**Calculated maximum shift of a host atom, outward shift of the neighbours and defect formation energy of phosphorus vacancies in crystals that contain phosphorus**

The table below lists the maximum shift of a host atom, outward shift of the neighbours and defect formation energy of 8 phosphorus vacancies in crystals that contain phosphorus, calculated with PBEsol in VASP.

```
crystal    crystal structure                                               defect  max. shift of a host atom (Å)  mean outward shift of neighbours (Å)  defect formation energy (eV)
MoPO5                   P4/n                          P vacancy, cell of 27 atoms                            0.2                                 0.176                         5.549
LaFe4P12                Im-3                          P vacancy, cell of 33 atoms                            0.3                                 0.128                         3.380
TaNbP2                    Cm            P vacancy (site 2 of 6), cell of 35 atoms                            0.0                                 0.005                         4.420
AlGaInP3                Imm2  P vacancy (next to 2 Al and 2 Ga), cell of 29 atoms                            0.2                                −0.195                         3.788
Al2PN                   P3m1                          P vacancy, cell of 35 atoms                            0.3                                −0.204                         1.364
Al6GaP7                  R3m            P vacancy (site 3 of 7), cell of 41 atoms                            0.5                                −0.231                         3.883
Ga2InSbP2               P3m1           P vacancy (next to 4 Ga), cell of 23 atoms                            0.6                                −0.266                         2.136
GaIn2SbP2               P3m1  P vacancy (next to 1 Ga and 3 In), cell of 23 atoms                            0.4                                −0.369                         2.018
```

Among the crystals considered, the P vacancy in Ga2InSbP2 has the largest maximum shift of a host atom (0.6 Å) and the P vacancy in TaNbP2 the smallest (0.0 Å). In general, a larger outward shift of the neighbours is accompanied by a smaller maximum shift of a host atom. One departure from the trend involves the P vacancy in LaFe4P12 and the P vacancy in AlGaInP3: the P vacancy in LaFe4P12 has the larger outward shift of the neighbours of the two (0.128 Å versus −0.195 Å) but the larger maximum shift of a host atom (0.3 Å versus 0.2 Å). All defects are neutral, and their energies refer to the exchange of atoms with the pure elements.